Computed density, mean nearest-neighbour distance and formation energy for a set of crystals that contain silicon

Calculations with revPBE, carried out in GPAW 26.7.0, gave the density, mean nearest-neighbour distance and formation energy of 20 crystals that contain silicon shown in the table. Unlike the other columns, the mean atomic mass was derived from the chemical formula rather than from the calculations.

```
crystal       structure  density (g/cm³)  mean atomic mass (u)  mean nearest-neighbour distance (Å)  formation energy (eV/atom)
SiO2             rutile             4.02                    20                                1.788                       −2.32
Zr6AlSiC4         P-6m2             5.72                    54                                2.409                       −0.86
Ti6AlSiC4         P-6m2             4.28                    33                                2.232                       −0.83
TiNiSi     half-Heusler             5.08                    45                                2.427                       −0.75
Si3N4             Fd-3m             3.86                    20                                1.829                       −0.70
HfPdRuSi2         I-4m2             9.29                    88                                2.489                       −0.66
Nb6AlSiC4         P-6m2             6.83                    55                                2.303                       −0.62
CoSi              P2_13             6.51                    44                                2.332                       −0.55
Mg4SiGe          P4/mmm             2.47                    33                                2.782                       −0.21
NiPtSi     half-Heusler            10.41                    94                                2.444                       −0.17
WSiGe              I4mm            10.71                    95                                2.658                       −0.08
W2SiC             P-6m2            13.18                   102                                2.314                        0.00
SiGe7             P-43m             4.65                    67                                2.480                        0.02
NiMoSi     half-Heusler             6.80                    61                                2.438                        0.02
Si5Ge3            P-43m             3.38                    45                                2.411                        0.03
MgNi3Si           Pm-3m             4.89                    46                                2.308                        0.05
Si5Ge6Sn          P-4m2             4.07                    58                                2.470                        0.06
Si2Ge2SnC          P3m1             4.50                    55                                2.224                        0.27
Si2Ge2PbC          P3m1             5.43                    70                                2.242                        0.39
WSiC               I4mm             9.95                    75                                2.242                        0.47
```

A tendency was seen for the density to be higher in crystals with a higher mean atomic mass. Compared with CoSi, Si5Ge6Sn had a higher mean atomic mass (58 u against 44 u) but a lower density (4.07 g/cm³ against 6.51 g/cm³), contrary to the trend. Because density is mean atomic mass over volume per atom, the larger volume per atom of Si5Ge6Sn (23.6 Å³, against 11.1 Å³ for CoSi) makes it less dense than CoSi despite its heavier atoms. With revPBE, volumes usually come out slightly above measured values, and densities correspondingly slightly below.